Calculations with PBE in VASP provided the band gap and lattice parameter c of the 8 crystals of space group C222 that contain phosphorus in the table.

\begin{tabular}{lrr}
\hline
crystal & band gap (eV) & c (Å) \\
\hline
In2SbP & 0.0 & 7.89 \\
AlGa2P3 & 1.6 & 5.50 \\
Al3As2P & 1.3 & 5.66 \\
Ga2In4As4PN & 0.0 & 5.81 \\
Ga3AsP2 & 1.1 & 5.58 \\
Ga3Sb2P & 0.0 & 5.99 \\
AlGa5P6 & 1.6 & 5.50 \\
In3SbP2 & 0.0 & 6.20 \\
\hline
\end{tabular}

For the 3 crystals that contain antimony, the mean lattice parameter c is 6.69 Å. For the remaining crystals it is 5.61 Å. The lattice parameter c tends to decrease as the band gap increases: crystals whose band gap is larger mostly have a smaller lattice parameter c. Although the band gap of Al3As2P (1.3 eV) is larger than that of Ga3AsP2 (1.1 eV), the lattice parameter c of Al3As2P (5.66 Å) is larger than that of Ga3AsP2 (5.58 Å).